This entry collects calculated values of the density of states near the Fermi level, density, volume per atom and band gap for 7 crystals of space group I-4m2. All calculations were carried out in SIESTA at the vdW-DF-cx level.

```
crystal   DOS within 0.2 eV of the Fermi level (states/eV per atom)  density (g/cm³)  volume per atom (Å³)  band gap (eV)
Ge5Sn                                                           0.0             5.17                25.782            0.0
Si3Ge2C                                                         0.1             3.82                17.519            0.0
Ge2Sn                                                           0.1             5.29                27.640            0.0
Ge5C                                                            0.1             5.30                19.603            0.0
Mg2Co3O5                                                        0.7             4.44                11.421            0.0
Ge2Pb3C                                                         0.3             7.69                28.027            0.0
Ge2Sn3C                                                         0.2             5.73                24.807            0.0
```

The largest volume per atom in the table belongs to Ge2Pb3C (28.027 Å³), the smallest to Mg2Co3O5 (11.421 Å³). The density and the volume per atom tend to increase together: where the density is higher, the volume per atom is mostly larger too.

The tendency does not hold for Ge5C and Ge5Sn. With a density of 5.30 g/cm³, Ge5C exceeds Ge5Sn (5.17 g/cm³) in this respect, but its volume per atom of 19.603 Å³ is smaller than that of Ge5Sn, which is 25.782 Å³. The density follows directly from two quantities: the mean atomic mass and the volume per atom. Their ratio, with mass in u and volume in Å³, becomes a density in g/cm³ after multiplication by 1.6605. Averaged over the 3 crystals that contain tin, the volume per atom is 26.076 Å³. For the others it is 19.142 Å³.